### Values of minimum direct gap, ionisation energy and electron affinity in a set of films with (100) faces that contain oxygen

Below are LDA values of minimum direct gap, ionisation energy and electron affinity for 9 films with (100) faces that contain oxygen, all calculated with SIESTA. The geometries come from a prior relaxation with PBEsol.

| crystal | crystal structure | film | minimum direct gap (eV) | ionisation energy (eV) | electron affinity (eV) |
|---|---|---|---|---|---|
| Sr2ZrHfO6(100) | I4/m | 11.5 Å | 3.8 | 6.0 | 2.22 |
| YScO3(100) | C2/m | 17.5 Å | 3.7 | 6.1 | 2.47 |
| ScInO3(100) | C2/m | 17.2 Å | 2.1 | 6.3 | 4.32 |
| GaInO3(100) | C2/m | 6.4 Å | 1.9 | 7.1 | 5.20 |
| Ga2O3(100) | C2/m | 6.0 Å | 2.2 | 7.4 | 5.24 |
| ZrO2(100) | – | 8 Å, O at the surface | 3.4 | 7.4 | 3.96 |
| HfO2(100) | Pca2_1 | 5.2 Å | 3.9 | 7.6 | 3.67 |
| TaAlO4(100) | C2/m | 17.4 Å | 3.8 | 7.8 | 4.19 |
| GeO2(100) | rutile | 4.4 Å | 2.6 | 8.8 | 6.26 |

A larger electron affinity mostly goes with a smaller minimum direct gap, though not in every case. The trend does not hold for GeO2(100) and ScInO3(100), among others: GeO2(100) has the larger electron affinity of the two (6.26 eV against 4.32 eV) but a larger minimum direct gap (2.6 eV against 2.1 eV). GaInO3(100) sits at the bottom of the minimum direct gap range with 1.9 eV, and HfO2(100) at the top with 3.9 eV.